## Table of volume per atom, minimum optical phonon frequency and maximum zone-centre phonon frequency without LO shift for crystals that contain nitrogen

For 13 crystals that contain nitrogen, the volume per atom, minimum optical phonon frequency and maximum zone-centre phonon frequency without LO shift were calculated with PET-OMAD-S using UPET, and the results are collected below. The mean atomic mass is taken from the formulas. It is not an output of the calculations.

\begin{tabular}{lrrrr}
\hline
crystal & mean atomic mass (u) & volume per atom (Å³) & min. optical phonon at Γ (cm⁻¹) & max. phonon at Γ, no LO shift (cm⁻¹) \\
\hline
TaW5CN5 (P3m1) & 98.52 & 10.42 & 36.7 & 735.19 \\
Ta5WN6 (Pmm2) & 97.72 & 10.54 & 116.8 & 579.74 \\
VW3CN3 (Cm) & 82.06 & 10.92 & 112.5 & 801.57 \\
TiWN (P4/nmm) & 81.90 & 11.81 & 87.3 & 551.86 \\
Hf3TiN4 (P4/mmm) & 79.92 & 10.93 & 100.5 & 643.61 \\
HfAlN (Pmn2\_1) & 73.16 & 13.12 & 89.7 & 522.10 \\
YScInN3 (P3m1) & 48.45 & 12.63 & 106.5 & 599.03 \\
Al2GaAs2N (I-4m2) & 47.92 & 17.69 & 74.8 & 458.96 \\
RbTiCuN2 (P-4m2) & 44.98 & 16.27 & 63.8 & 539.74 \\
YAlGaN3 (C2/m) & 37.94 & 10.97 & -28.4 & 787.78 \\
Al3AsN2 (I-4m2) & 30.65 & 13.73 & 142.3 & 599.23 \\
YAl6GaN8 (Pm) & 27.04 & 11.41 & 87.9 & 809.83 \\
LiN3 (R-3m) & 12.24 & 10.82 & 107.7 & 2237.82 \\
\hline
\end{tabular}

Crystals with a larger volume per atom tend to have a lower maximum zone-centre phonon frequency without LO shift. Exceptions exist. One is YAl6GaN8, whose volume per atom of 11.41 Å³ is larger than the 10.54 Å³ of Ta5WN6, while its maximum zone-centre phonon frequency without LO shift of 809.83 cm⁻¹ is higher than the 579.74 cm⁻¹ of Ta5WN6. Grouping the crystals by whether they contain tungsten gives a mean volume per atom of 10.92 Å³ for the 4 that do and 13.06 Å³ for the others. The table reports phonon frequencies. Negative values correspond to imaginary frequencies and indicate that the structure cannot remain stable in this form.